Density of states near the Fermi level, distance to the site's neighbours and change in volume per atom in point defects in crystals that contain arsenic

This entry lists 6 point defects in crystals that contain arsenic together with their density of states near the Fermi level, distance to the site's neighbours and change in volume per atom, which I obtained from PBEsol calculations in SIESTA.

```
crystal  crystal structure                                                             defect  DOS within 0.4 eV of the Fermi level (states/eV per atom)  mean distance to neighbours (Å)  change in volume (%)
NiAs2                 Pnnm                                                           12.5% Al                                                        0.4                           2.5189                 2.911
Cu3AsS4              P-43m                                         Cd-doped, cell of 32 atoms                                                        0.4                           2.4970                 2.766
MgSnAs2                R3m                                                             25% In                                                        0.2                           2.6548                 1.995
CuAsS                 Pnma                                                           12.5% Zn                                                        0.1                           2.3950                 1.245
AlGaAsN               P3m1                                                           12.5% Ge                                                        0.1                           1.9642                 0.919
Sr2AsH              P4/mmm  Te-doped, −1% biaxial strain in the (001) plane, cell of 32 atoms                                                        0.1                           3.3593                 0.151
```

On the whole, the density of states near the Fermi level is higher where the change in volume per atom is larger. The change in volume per atom ranges from 0.151 % for Te-doped Sr2AsH to 2.911 % for NiAs2 with 12.5% Al.